Results for crystals that contain silver: transverse speed of sound, elastic constant C12, elastic constant C13 and elastic constant C44

Using PBEsol in VASP, we calculate the transverse speed of sound, elastic constant C12, elastic constant C13 and elastic constant C44 for each of 16 crystals that contain silver. The table shows the values.

| crystal | transverse speed of sound (km/s) | C12 (GPa) | C13 (GPa) | C44 (GPa) |
|---|---|---|---|---|
| AgO (P4_2/mmc) | 1.204 | 86.92 | 120 | 5.12 |
| Cu2Ag2TeSe (P4mm) | 1.236 | 60.65 | 73 | 7.06 |
| TlAgSe2 (I-42d) | 1.366 | 45.33 | 45 | 19.00 |
| InAgHg2Te4 (I-42m) | 1.431 | 37.66 | 38 | 20.49 |
| TlAgS2 (I-42d) | 1.518 | 52.79 | 52 | 21.54 |
| CdAg2Au (P-3m1) | 1.519 | 108.79 | 87 | 27.34 |
| InAgSe2 (I-42d) | 1.572 | 48.73 | 48 | 19.85 |
| InCuAg2 (P3m1) | 1.606 | 90.36 | 76 | 28.98 |
| GaInAg2Te4 (I-4) | 1.637 | 39.98 | 40 | 22.10 |
| GaInAg2Se4 (I-4) | 1.680 | 51.34 | 51 | 21.70 |
| YAg2 (P6/mmm) | 1.711 | 98.83 | 50 | 24.28 |
| Ag3Pt (P6_3/mmc) | 1.842 | 133.94 | 103 | 36.66 |
| Ta2Ag3 (I4/mmm) | 1.908 | 119.08 | 134 | 88.06 |
| LiAgB2Te4 (I-4) | 1.942 | 38.14 | 47 | 29.65 |
| Mg2AlAgSe4 (I-42m) | 1.982 | 48.33 | 47 | 22.14 |
| CuAg (P3m1) | 2.005 | 120.40 | 92 | 34.08 |

InAgHg2Te4 gives the lowest elastic constant C13 we find in this table, 38 GPa, while Ta2Ag3 gives the highest elastic constant C13, 134 GPa. Crystals with a higher elastic constant C12 mostly have a higher elastic constant C13 as well. The tendency does not hold for CdAg2Au and AgO. Although CdAg2Au has the higher elastic constant C12 of the two, 108.79 GPa against 86.92 GPa, its elastic constant C13 of 87 GPa is lower than the 120 GPa of AgO. For the remaining crystals the mean elastic constant C13 is 77 GPa, while for the 5 that contain indium it is 51 GPa.